With VASP, the maximum gap near the Fermi level and defect formation energy were computed at the PBE+D3(BJ) level for 11 point defects in crystals that contain tungsten, which are collected in the following table.

| crystal | crystal structure | defect | max. gap near the Fermi level (eV) | defect formation energy (eV) |
|---|---|---|---|---|
| W2Se3S | P3m1 | Se-on-S antisite, cell of 24 atoms | 0.812 | 0.538 |
| WMoS4 | P-6m2 | F interstitial, cell of 25 atoms | 0.745 | -0.127 |
| W3Se2S4 | P3m1 | Se-on-S antisite (site 4 of 4), cell of 36 atoms | 0.736 | 0.579 |
| WMoSe4 | P-6m2 | Mo-on-W antisite, +3% biaxial strain in the (0001) plane, cell of 24 atoms | 0.629 | -0.394 |
| W2MoSe2S4 | Cm | Se vacancy (next to 1 Mo and 2 W), cell of 26 atoms | 0.513 | 2.825 |
| W2SeS3 | P3m1 | Se-on-W antisite (next to 3 S and 3 Se), cell of 24 atoms | 0.479 | 5.731 |
| WSe2 | P6_3/mmc | Cu interstitial, cell of 25 atoms | 0.473 | 2.065 |
| W4TeSe7 | P3m1 | Te interstitial, cell of 37 atoms | 0.465 | 2.985 |
| WMoSe2S2 | P3m1 | Se-on-W antisite, cell of 24 atoms | 0.357 | 5.493 |
| W2Mo2Se5S3 | P3m1 | S vacancy (site 3 of 3), cell of 35 atoms | 0.291 | 3.477 |
| WSeS | P-3m1 | Se vacancy, cell of 23 atoms | 0.264 | 2.944 |

Among the listed crystals, the maximum gap near the Fermi level of the Se-on-S antisite in W2Se3S is largest and that of the Se vacancy in WSeS is smallest, with 0.812 eV and 0.264 eV respectively. Crystals with a larger maximum gap near the Fermi level tend to have a lower defect formation energy.

Against this tendency, the defect formation energy of the Se-on-W antisite in W2SeS3 (5.731 eV) is higher than that of the Se vacancy in WSeS (2.944 eV), even though the maximum gap near the Fermi level of the Se-on-W antisite in W2SeS3 (0.479 eV) is larger than that of the Se vacancy in WSeS (0.264 eV). The maximum gap near the Fermi level of the Se-on-W antisite in W2SeS3 is 0.479 eV and that of the Cu interstitial in WSe2 is 0.473 eV, so the two are close in this respect. Their defect formation energy, however, is 5.731 eV and 2.065 eV respectively.